For 16 crystals of three elements, mTASK calculations in VASP yield the minimum direct gaps shown in the table. The crystal structures come from an earlier relaxation with r2SCAN. The mean atomic mass does not come from the calculations. It follows directly from the formula.

| crystal | structure | minimum direct gap (eV) | mean atomic mass (u) |
|---|---|---|---|
| TlAgSe | Pnma | 1.4 | 130.41 |
| CdGeAs2 | I-42d | 0.6 | 83.72 |
| Cd3HgS4 | P3m1 | 1.9 | 83.26 |
| ZnCd2S3 | P3m1 | 3.1 | 64.40 |
| Al3InAs4 | Pmm2 | 2.5 | 61.93 |
| CdGeP2 | P-4m2 | 0.6 | 61.75 |
| Al3Ga2As5 | I-4m2 | 2.4 | 59.50 |
| Hf3TiO8 | P-43m | 4.7 | 59.28 |
| NaTaO2 | P6_3/mmc | 2.4 | 58.98 |
| Zn3CdS4 | P-43m | 3.7 | 54.60 |
| MgZn3S4 | P-43m | 4.4 | 43.59 |
| ScInO3 | R32 | 5.0 | 41.55 |
| MgZn2O3 | Cmc2_1 | 3.0 | 33.84 |
| Sc2Ge2O7 | C2/m | 6.4 | 31.56 |
| Si3SnO8 | C2/m | 5.5 | 27.58 |
| SiCN2 | Pmn2_1 | 3.2 | 17.03 |

The mean atomic mass and the minimum direct gap mostly move in opposite directions across the table. Hf3TiO8 and MgZn2O3 go the other way. Hf3TiO8 has the higher mean atomic mass, 59.28 u against 33.84 u, and still its minimum direct gap is larger, 4.7 eV against 3.0 eV. For the 6 crystals that contain oxygen, the minimum direct gap averages 4.5 eV. The rest average 2.4 eV.